## Notes on crystals of space group R3m that contain phosphorus: bulk moduli

The table below covers 13 crystals of space group R3m that contain phosphorus. Its columns give the bulk moduli. None of these values was measured. They come from PET-OMAD-S calculations in UPET. The column for mean atomic mass needs no calculation. The formula gives it directly.

```
crystal     bulk modulus (GPa)  mean atomic mass (u)
Al8AsP7                     81                  31.7
GaBP2                      108                  35.6
Al4As2PN                    86                  37.8
Al5SbAs2P2                  68                  46.8
ScGaAsP                     64                  55.1
Ga7SbAs5P                   63                  72.5
Ga4Sb2AsP                   57                  78.5
Nb2Cd3SbP3                  92                  82.0
In2AsP                      59                  83.9
CdSnAsP                     56                  84.3
Al2In2Sb3P                  50                  85.0
Ga2In2Sb3P                  47                  95.7
Ga3InBi3P                   45                 122.7
```

The mean atomic mass and the bulk modulus mostly move in opposite directions here. Where the mean atomic mass is higher, the bulk modulus is usually lower. Compare Nb2Cd3SbP3 with Al5SbAs2P2. The mean atomic mass is 82.0 u for Nb2Cd3SbP3 and 46.8 u for Al5SbAs2P2. By the tendency, you would expect the opposite of what we find: the bulk modulus of Nb2Cd3SbP3 is higher, 92 GPa against 68 GPa.